This table lists the band gap, ionisation energy and mean nearest-neighbour distance of 14 films with (100) faces that contain oxygen, calculated with PBE in VASP 6.6.1.

| crystal | crystal structure | film | band gap (eV) | ionisation energy (eV) | mean nearest-neighbour distance (Å) |
|---|---|---|---|---|---|
| LaZnSbO(100) | P4/nmm | 4.2 Å | 0.6 | 3.6 | 2.4363 |
| ScInO3(100) | C2/m | 5.8 Å | 1.9 | 6.1 | 2.0695 |
| ZrTiO4(100) | C2/m | 10.3 Å | 2.0 | 6.0 | 1.9806 |
| BaLaGaO4(100) | I4mm | 7.9 Å | 2.1 | 4.4 | 2.1445 |
| CsNa2BO3(100) | Pmmn | 11.7 Å | 2.2 | 4.0 | 1.8771 |
| AlGa2InO6(100) | – | 12 Å, In at the surface | 2.3 | 6.6 | 1.8849 |
| Zr2SiSnO8(100) | I-4m2 | 3.4 Å | 2.3 | 6.6 | 1.8538 |
| MgSiO3(100) | C2/m | 10.4 Å | 3.1 | 6.5 | 1.7849 |
| Mg5ZnO6(100) | C2/m | 12.8 Å | 3.1 | 5.1 | 2.1186 |
| GaPO4(100) | I-4 | 10.0 Å | 3.1 | 8.4 | 1.5951 |
| LaLuO3(100) | Pnma | 9.0 Å | 3.1 | 5.3 | 2.1945 |
| ScAlGa2O6(100) | – | 12 Å, Sc at the surface | 3.3 | 6.5 | 1.8744 |
| HfO2(100) | P4_2/mnm | 7.3 Å | 3.8 | 7.5 | 2.0104 |
| MgNb2O6(100) | P-42_1m | 4.8 Å | 4.0 | 8.2 | 1.8582 |

Within the table, the ionisation energy is highest for GaPO4(100), at 8.4 eV, and lowest for LaZnSbO(100), at 3.6 eV. The mean nearest-neighbour distance and the ionisation energy broadly move in opposite directions: where the mean nearest-neighbour distance is larger, the ionisation energy is usually lower. One case that departs from this is ScInO3(100), whose mean nearest-neighbour distance of 2.0695 Å exceeds the 1.8771 Å of CsNa2BO3(100), while its ionisation energy of 6.1 eV is higher than the 4.0 eV of CsNa2BO3(100). Of the crystals listed, 3 contain lanthanum. Their mean ionisation energy is 4.4 eV, against 6.5 eV for the remainder.